We now look at 11 crystals of space group Cmm2. Their density of states near the Fermi level, density and volume per atom, as given below, come from PBE calculations carried out in VASP. Unlike the other columns, the mean atomic mass needs no calculation of the crystal. The formula fixes it.

| crystal | mean atomic mass (u) | DOS within 0.2 eV of the Fermi level (states/eV per atom) | density (g/cm³) | volume per atom (Å³) |
|---|---|---|---|---|
| Co7Cu | 59.5 | 1.0 | 9.01 | 11.0 |
| MnCo7 | 58.4 | 1.2 | 8.78 | 11.1 |
| Ni3Pd5 | 88.5 | 1.6 | 10.62 | 13.8 |
| ReMo | 141.1 | 0.9 | 15.21 | 15.4 |
| NbSi3Ge2C2 | 43.3 | 0.4 | 4.54 | 15.8 |
| NbWMo2 | 117.2 | 0.5 | 11.88 | 16.4 |
| Si3Ge2SnC2 | 46.5 | 0.2 | 4.64 | 16.6 |
| Ta3NbWMo3 | 138.4 | 0.7 | 13.59 | 16.9 |
| Si3Ge2PbC2 | 57.6 | 0.3 | 5.51 | 17.4 |
| Hf3Ge2PbC2 | 114.0 | 0.6 | 8.50 | 22.3 |
| AlIn3Sb2N2 | 80.4 | 0.3 | 5.84 | 22.8 |

For the volume per atom, the two extremes are AlIn3Sb2N2, at 22.8 Å³, and Co7Cu, at 11.0 Å³. There is a general tendency for the density of states near the Fermi level to be lower in crystals whose volume per atom is larger. Compare Ta3NbWMo3 with NbSi3Ge2C2. Although the volume per atom of Ta3NbWMo3 (16.9 Å³) is larger than that of NbSi3Ge2C2 (15.8 Å³), the density of states near the Fermi level of Ta3NbWMo3 (0.7 states/eV per atom) is higher than that of NbSi3Ge2C2 (0.4 states/eV per atom).